# Shear modulus, bulk modulus and Poisson's ratio of crystals that contain germanium

Here we look at 9 crystals that contain germanium. For each one, the shear modulus, bulk modulus and Poisson's ratio were calculated with rev-vdW-DF2, using Quantum ESPRESSO.

```
crystal	structure	shear modulus (GPa)	bulk modulus (GPa)	Poisson's ratio
GeS	rock salt	50.5	64	0.188
Ge2TeS	R3m	24.8	39	0.240
GeS	Pnma	23.9	31	0.196
La2GeBr2	R-3m	14.4	25	0.262
InGeTe3	P-31m	14.2	25	0.264
La2GeI2	R-3m	14.0	24	0.258
GeBiTe3	P-31m	12.7	22	0.260
SiGeBi2Te6	P31m	12.0	22	0.269
HgGeSe	P3m1	6.6	20	0.352
```

The highest Poisson's ratio in this table is that of HgGeSe, 0.352, while the lowest is that of GeS (rock salt), 0.188. As a rule, crystals with a higher shear modulus have a lower Poisson's ratio, though there are exceptions. Compare La2GeBr2 with La2GeI2. Although La2GeBr2 has the higher shear modulus of the two (14.4 GPa and 14.0 GPa), its Poisson's ratio of 0.262 is higher than the 0.258 of La2GeI2.